Computed net spin moment per atom, mean nearest-neighbour distance and density of crystals of space group P3m1

Here 8 crystals of space group P3m1 are listed with net spin moment per atom, mean nearest-neighbour distance and density. These values were calculated in VASP with PBEsol. The mean atomic mass is not a calculated result. It follows from the formula.

| crystal | net moment per atom (μB) | mean nearest-neighbour distance (Å) | mean atomic mass (u) | density (g/cm³) |
|---|---|---|---|---|
| TiCo6Si3Ge3 | 0.023 | 2.375 | 54 | 7.5 |
| Co6Pt2SiGe3 | 0.157 | 2.362 | 82 | 11.3 |
| In3CoAu2 | 0.234 | 2.741 | 133 | 11.4 |
| VSnPbC | 0.402 | 2.210 | 97 | 8.0 |
| ZrHfCr4N6 | 0.773 | 2.091 | 47 | 8.2 |
| Co2RhIr | 0.832 | 2.484 | 103 | 13.9 |
| FeCoNi | 1.559 | 2.458 | 58 | 9.0 |
| Mn4SeS3 | 2.450 | 2.411 | 49 | 3.7 |

Crystals with a higher density mostly have a higher mean atomic mass as well. The rule has exceptions. One exception is ZrHfCr4N6. Its density of 8.2 g/cm³ exceeds the 7.5 g/cm³ of TiCo6Si3Ge3. Its mean atomic mass, 47 u, is nevertheless lower than the 54 u of TiCo6Si3Ge3. Density is mean atomic mass over volume per atom. The atoms of TiCo6Si3Ge3 are heavier than those of ZrHfCr4N6. They also take up more room, 11.9 Å³ against 9.5 Å³. The larger volume makes TiCo6Si3Ge3 the less dense of the two. Of the crystals in the table, Co2RhIr has the highest density, at 13.9 g/cm³. The lowest density belongs to Mn4SeS3, at 3.7 g/cm³.